Listed below are 9 crystals that contain copper together with their phonon-limited resistivity at 300 K, product of resistivity and mean free path and density, as obtained from calculations with PBEsol in the unnamed code.

| crystal | structure | resistivity from phonons at 300 K (μΩ cm) | resistivity × mean free path (×10⁻¹⁶ Ω m²) | density (g/cm³) |
|---|---|---|---|---|
| CuIr2W | P4/mmm | 13 | 5.919 | 18.98 |
| CuSn2 | fluorite | 7 | 8.259 | 7.66 |
| CuRuW2 | I4/mmm | 46 | 9.546 | 15.73 |
| AlCu2Mo3 | P4/mmm | 19 | 10.239 | 8.82 |
| InCu2 | cubic Laves | 7 | 12.238 | 9.27 |
| CuSnSb | Pmn2_1 | 17 | 12.513 | 7.59 |
| Ni3CuSn2 | P6/mmm | 8 | 15.228 | 8.43 |
| AlNi2Cu | P4/mmm | 9 | 18.730 | 7.75 |
| SrCuO2 | P4/mmm | 10 | 20.187 | 5.88 |

In general, the product of resistivity and mean free path is smaller where the density is higher. Against this tendency, InCu2 has a higher density than CuSn2 (9.27 g/cm³ and 7.66 g/cm³) but a larger product of resistivity and mean free path (12.238 ×10⁻¹⁶ Ω m² and 8.259 ×10⁻¹⁶ Ω m²).